The following table gathers the elastic constant C11, mean nearest-neighbour distance and elastic constant C13 of 19 crystals that contain cadmium. All values come from calculations with PBEsol, carried out in VASP.

| crystal | structure | C11 (GPa) | mean nearest-neighbour distance (Å) | C13 (GPa) |
|---|---|---|---|---|
| CdCuO2 | P-4m2 | 261 | 2.020 | 80.6 |
| GaIn3Cd2O8 | R-3m | 227 | 2.101 | 99.0 |
| CdBi2O6 | P-31m | 200 | 2.149 | 67.9 |
| CdO | P4_2/mnm | 92 | 2.166 | 97.4 |
| CdSnO2 | I4mm | 99 | 2.167 | 54.3 |
| CdPbO3 | R-3 | 217 | 2.175 | 86.5 |
| Zn2CdBr4F2 | I4/mmm | 60 | 2.325 | 16.0 |
| ZnBeCdSe3 | P3m1 | 94 | 2.364 | 41.0 |
| CdZnS2 | P3m1 | 96 | 2.373 | 47.0 |
| Mg2ZnCdS4 | P3m1 | 90 | 2.408 | 44.6 |
| In2CdS4 | I-4 | 41 | 2.482 | 24.7 |
| Mg2Cd2TeS3 | R3m | 80 | 2.509 | 35.8 |
| Mg2Cd3Se5 | I-4m2 | 76 | 2.597 | 44.4 |
| Cd3P2 | P-3m1 | 98 | 2.664 | 46.3 |
| Cd3Pd2 | P-3m1 | 138 | 2.725 | 67.4 |
| MgZnCd2Te4 | P-4m2 | 67 | 2.740 | 35.7 |
| Cd2SnS3 | P-3m1 | 116 | 2.741 | 56.8 |
| CdPd | P4/mmm | 189 | 2.809 | 128.2 |
| CdHg2Te3 | I-4m2 | 65 | 2.817 | 36.1 |

- On the whole, crystals with a higher elastic constant C11 also tend to have a higher elastic constant C13, although the trend is not without exceptions.
- The tendency does not hold for Cd2SnS3 and CdO. With a higher elastic constant C11 (116 GPa against 92 GPa), Cd2SnS3 still has a lower elastic constant C13 (56.8 GPa against 97.4 GPa).
- We see the same kind of departure in CdCuO2 and CdPd. Of the two, CdCuO2 has the higher elastic constant C11, with 261 GPa against 189 GPa for CdPd, and yet the elastic constant C13 of CdCuO2, 80.6 GPa, is lower than that of CdPd, 128.2 GPa.
- Splitting the table into the 6 crystals that contain oxygen and those that do not, we find mean values of the elastic constant C13 of 81.0 GPa and 48.0 GPa respectively.